Computed band gap and volume per atom across crystals that contain bromine

The table covers 11 crystals that contain bromine. Each row gives band gap and volume per atom as calculated with LDA, using CP2K.

```
crystal       structure  band gap (eV)  volume per atom (Å³)
TiBr2         CdI2 type            0.0                 21.74
Hg2BiBr             R3m            0.0                 35.22
K2InAgBr6         Fm-3m            0.0                 30.60
MoPBr             P-6m2            0.0                 17.64
NaInBr4            P3m1            0.2                 26.21
Cs2In2Br3Cl3       Fmm2            0.5                 32.72
KAgBr2           P4/mmm            0.8                 26.56
GaSBr              Pmmn            1.3                 21.89
HBr            P6_3/mmc            1.6                 16.50
CsBr          rock salt            4.4                 44.06
K4BrCl3            Pmmm            4.5                 25.28
```

The volume per atom tells you little about the band gap here. The two show no clear link in this table. The volume per atom ranges from 16.50 Å³ for HBr up to 44.06 Å³ for CsBr. LDA usually gives band gaps smaller than the measured values. With LDA, volumes are usually a little below the measured values, so the densities are a little too high.